Values of net spin moments per atom obtained for crystals of space group Pm

The table below lists the net spin moments per atom of 10 crystals of space group Pm, as calculated with LDA in VASP. Before these calculations, the structures had been relaxed using PBEsol. The column of mean atomic mass followed from the formula alone and was not part of the calculated results.

| crystal | mean atomic mass (u) | net moment per atom (μB) |
|---|---|---|
| Ta2NbVO8 | 53 | 0.00 |
| LaYCo4Au4As4 | 111 | 0.00 |
| MgCdCu2O4 | 41 | 0.11 |
| MgZnCdCuO4 | 41 | 0.12 |
| CoAg2Sn | 98 | 0.31 |
| Ni5Pd3 | 77 | 0.53 |
| Mn3WAs2P2 | 70 | 0.62 |
| Mn2Fe3Ni4Pt3 | 91 | 1.28 |
| Fe5Ni4Pt3 | 92 | 1.34 |
| MnFe4Co3 | 57 | 2.06 |

Across these crystals, the net spin moment per atom varied without any evident pattern with respect to the mean atomic mass. The 3 crystals that contain iron had a mean net spin moment per atom of 1.56 μB, compared with 0.24 μB for the others.